# Calculated maximum atomic spin moment, defect formation energy and density of states near the Fermi level for point defects in crystals that contain iron

The table below lists the maximum atomic spin moment, defect formation energy and density of states near the Fermi level of 9 point defects in crystals that contain iron, which I calculated with PBE in SIESTA.

| crystal | crystal structure | defect | max. spin moment of an atom (μB) | defect formation energy (eV) | DOS within 0.4 eV of the Fermi level (states/eV per atom) |
|---|---|---|---|---|---|
| LuVFeO4 | R3m | Fe vacancy, cell of 27 atoms | 3.8 | −0.303 | 0.6 |
| FeCu2GeS4 | I-42m | Cu vacancy, cell of 31 atoms | 3.3 | 0.333 | 0.3 |
| BaHfFe2Si2 | P4mm | Fe vacancy, cell of 23 atoms | 0.4 | 1.292 | 0.8 |
| HfFe2 | cubic Laves | Hf-on-Fe antisite, cell of 24 atoms | 1.9 | 2.446 | 0.8 |
| GeFe2O4 | spinel | Fe-on-Ge antisite, cell of 28 atoms | 3.9 | 0.000 | 0.5 |
| FeSb3 | Im-3 | Fe-on-Sb antisite, cell of 32 atoms | 2.8 | 2.484 | 0.8 |
| Fe3N | P6_322 | N vacancy, cell of 23 atoms | 2.6 | 0.419 | 0.9 |
| Ga4FeAgSe8 | C2 | Fe interstitial, cell of 29 atoms | 3.4 | 0.382 | 0.3 |
| FeNi3 | Cu3Au type | H interstitial, cell of 33 atoms | 3.0 | −0.019 | 0.8 |

Sorting by maximum atomic spin moment roughly reverses the order by defect formation energy, since larger maximum atomic spin moments tend to come with lower defect formation energies. I note the Fe-on-Sb antisite in FeSb3 against the Fe vacancy in BaHfFe2Si2 as an exception: the maximum atomic spin moment is 2.8 μB vs. 0.4 μB, so the maximum atomic spin moment of the Fe-on-Sb antisite in FeSb3 is larger, while its defect formation energy, 2.484 eV, is higher than the 1.292 eV I get for the Fe vacancy in BaHfFe2Si2. I treat the defects as neutral and take the energies for exchange of atoms with the pure elements.